**Formation energy, net spin moment per atom and volume per atom in a set of crystals of space group P6_3/mmc**

For this report, the formation energy, net spin moment per atom and volume per atom of 14 crystals of space group P6_3/mmc were calculated with PBE+U using VASP 6.6.1, and the results are collected in the following table.

| crystal | formation energy (eV/atom) | net moment per atom (μB) | volume per atom (Å³) |
|---|---|---|---|
| Gd2Ga3Ru | -0.59 | 2.4 | 19.40 |
| GdZrPt6 | -0.96 | 0.9 | 17.25 |
| EuGa4Pt4 | -0.65 | 0.8 | 19.12 |
| Na4GdSn6 | -0.32 | 0.7 | 28.92 |
| TlNiO2 | -0.79 | 0.3 | 13.97 |
| BaSrV2O6 | -2.85 | 0.0 | 13.05 |
| AlInNi2O5 | -1.77 | 0.0 | 11.49 |
| Ga2Co4O7 | -1.63 | 0.0 | 11.64 |
| Rb3Mn2CoF9 | -2.89 | 0.0 | 16.11 |
| Ba3CaV2O9 | -3.01 | 0.0 | 14.62 |
| Cs2RbCr2F9 | -3.11 | 0.0 | 19.00 |
| AlInCo2O5 | -2.08 | 0.0 | 11.79 |
| Ba2EuAl3Ga2 | -0.33 | 0.0 | 27.64 |
| K2Na2V2O7 | -2.23 | 0.0 | 20.68 |

The formation energy and the net spin moment per atom appear to be linked, since a higher formation energy generally comes with a larger net spin moment per atom in this set. When Ba2EuAl3Ga2 and GdZrPt6 are compared, the tendency is reversed: Ba2EuAl3Ga2 has the higher formation energy, -0.33 eV/atom against -0.96 eV/atom, yet its net spin moment per atom is smaller, 0.0 μB against 0.9 μB. This is not the only exception, as the values for Na4GdSn6 and Gd2Ga3Ru show too: at -0.32 eV/atom, the formation energy of Na4GdSn6 is higher than the -0.59 eV/atom of Gd2Ga3Ru, but the net spin moment per atom of Na4GdSn6, 0.7 μB, is smaller than the 2.4 μB of Gd2Ga3Ru. Taking only the 3 crystals that contain vanadium, the mean formation energy is -2.70 eV/atom, while for the remaining crystals it is -1.37 eV/atom.